# Computed bulk modulus and volume per atom for a set of crystals of space group P4/mmm

The table below lists the bulk modulus and volume per atom of 10 crystals of space group P4/mmm, calculated with PBE+D3(BJ) in VASP. The column for mean atomic mass is derived from the chemical formulae rather than from the calculations.

| crystal | mean atomic mass (u) | bulk modulus (GPa) | volume per atom (Å³) |
|---|---|---|---|
| SrCaH4 | 21.96 | 41.46 | 14.533 |
| SrMgO2 | 35.98 | 109.44 | 13.963 |
| Ca6GeSnO2 | 46.38 | 61.50 | 21.134 |
| CuSe3 | 75.11 | 50.63 | 20.903 |
| SrCa2PbO | 78.20 | 52.14 | 23.967 |
| Sr2CaPbO | 87.70 | 48.25 | 25.639 |
| AuSe3 | 108.47 | 65.20 | 21.504 |
| BiSe3 | 111.47 | 64.51 | 25.390 |
| Te | 127.60 | 57.94 | 31.327 |
| Tl2BiSb | 184.88 | 43.60 | 29.539 |

For the crystals listed, volume per atom and bulk modulus appear to be unrelated, at least in any clear way. The highest bulk modulus in the table belongs to SrMgO2, with 109.44 GPa. At the other end of the range lies SrCaH4, with 41.46 GPa.